### Data brief on crystals of the Cu3Au type: density of states near the Fermi level and Fermi velocity

This brief covers 13 crystals of the Cu3Au type. The density of states near the Fermi level and Fermi velocity in the table come from my LDA calculations in GPAW. The column for mean atomic mass is derived from each formula, not computed.

\begin{tabular}{lrrr}
\hline
crystal & DOS within 0.2 eV of the Fermi level (states/eV per atom) & mean Fermi velocity (×10⁵ m/s) & mean atomic mass (u) \\
\hline
MgIn3 & 0.4 & 13.1 & 92.2 \\
InAg3 & 0.3 & 12.5 & 109.6 \\
CaTl3 & 0.5 & 9.2 & 163.3 \\
Al3Pt & 0.4 & 6.8 & 69.0 \\
LuMg3 & 0.8 & 5.3 & 62.0 \\
ZnPt3 & 0.8 & 4.6 & 162.7 \\
MnAl3 & 0.6 & 4.1 & 34.0 \\
NbW3 & 1.4 & 3.7 & 161.1 \\
Pt3Pb & 0.3 & 3.1 & 198.1 \\
FePd3 & 1.0 & 2.6 & 93.8 \\
Fe3Pd & 1.7 & 2.5 & 68.5 \\
MnNi3 & 1.3 & 2.2 & 57.8 \\
Co3Ge & 1.6 & 1.8 & 62.4 \\
\hline
\end{tabular}

Where the Fermi velocity is higher, the density of states near the Fermi level is usually lower. Compare LuMg3 with Pt3Pb: LuMg3 has the higher Fermi velocity (5.3 ×10⁵ m/s versus 3.1 ×10⁵ m/s), but a density of states near the Fermi level (0.8 states/eV per atom) that is higher than that of Pt3Pb (0.3 states/eV per atom).